### Comparing crystals that contain lead by mean nearest-neighbour distance and band gap

Below you will find 15 crystals that contain lead. Their mean nearest-neighbour distance and band gap were calculated with WC, and Quantum ESPRESSO 7.5 was the program used. Calculations of this kind do not tell us whether all of these crystals can be made, and some of them exist only on paper.

```
crystal      structure  mean nearest-neighbour distance (Å)  band gap (eV)
YPb3        Cu3Au type                               3.3992            0.0
PbSe         NiAs type                               3.0678            0.0
PbSe         rock salt                               3.0509            0.2
PbS          rock salt                               2.9505            0.2
Hg3PbTe4         P-43m                               2.8809            0.0
PdPb         NiAs type                               2.7918            0.0
PtPb         NiAs type                               2.7911            0.0
RhPb         NiAs type                               2.7406            0.0
Pb3BiN           Pm-3m                               2.7247            0.0
Ca3PbO           Pm-3m                               2.5983            0.0
BaNaRePbO6       F-43m                               2.1129            2.0
CaZr2PbO6         Pmm2                               2.1058            3.2
TiSnPb2O6         P4mm                               2.0801            1.7
K2GePbO4            C2                               2.0768            2.8
CaZrTiPbO6          Pm                               2.0114            2.9
```

As a general pattern, the mean nearest-neighbour distance tends to be smaller where the band gap is larger. Some crystals may not follow it. Not every pair follows it. Compare PbSe (rock salt) and RhPb: the band gap of PbSe (rock salt) is 0.2 eV, that of RhPb is 0.0 eV, but for the mean nearest-neighbour distance we find 3.0509 Å for PbSe (rock salt) and 2.7406 Å for RhPb, so the mean nearest-neighbour distance of PbSe (rock salt) is larger. Another counterexample comes from PbS and Pb3BiN. If you look at the band gap, PbS has the larger value (0.2 eV against 0.0 eV). Now look at the mean nearest-neighbour distance. Here PbS has 2.9505 Å and Pb3BiN has 2.7247 Å, so the mean nearest-neighbour distance of PbS is larger than that of Pb3BiN. Looking down the column, YPb3 has the largest mean nearest-neighbour distance in the table (3.3992 Å), while CaZrTiPbO6 has the smallest (2.0114 Å).